### Films with (11-20) faces that contain oxygen compared by surface energy and mean nearest-neighbour distance

The surface energy and mean nearest-neighbour distance of 14 films with (11-20) faces that contain oxygen were calculated with MACE at the MACE-MPA-0+D3(BJ) level and are collected in the table.

```
crystal           crystal structure    film  surface energy (J/m²)  mean nearest-neighbour distance (Å)
La2SO2(11-20)                 P-3m1   6.0 Å                   1.19                                2.435
LaYO3(11-20)                   P3m1   5.7 Å                   1.50                                2.239
LaAgO2(11-20)              P6_3/mmc   5.8 Å                   0.99                                2.121
LiNbO2(11-20)              P6_3/mmc   7.2 Å                   1.99                                2.025
MgSnO3(11-20)                   R-3  10.5 Å                   1.84                                2.023
LuGaO3(11-20)                   R3c   5.4 Å                   1.45                                1.964
InGaZnO4(11-20)                 R3m   6.6 Å                   1.27                                1.961
LaMg2TaO6(11-20)                R-3   5.6 Å                   1.13                                1.952
MgO(11-20)                 wurtzite   9.9 Å                   1.71                                1.945
Al2CO(11-20)                  P-6m2   8.6 Å                   1.63                                1.939
Li2NbSbO6(11-20)                R-3  10.3 Å                   1.36                                1.937
Li2TaSbO6(11-20)                R-3  10.3 Å                   1.50                                1.934
MgZn3O4(11-20)                 P3m1   4.9 Å                   1.38                                1.925
LiNbO3(11-20)                   R-3   5.2 Å                   0.85                                1.911
```

At the top end, LiNbO2(11-20) reaches a surface energy of 1.99 J/m², and at the bottom end LiNbO3(11-20) has 0.85 J/m². In this table there is no clear relation between mean nearest-neighbour distance and surface energy.

LaMg2TaO6(11-20) and MgO(11-20) are close in mean nearest-neighbour distance, 1.952 Å against 1.945 Å, but not in surface energy, 1.13 J/m² against 1.71 J/m². Averaged over the 4 crystals that contain lanthanum, the surface energy is 1.20 J/m². For the others it is 1.50 J/m².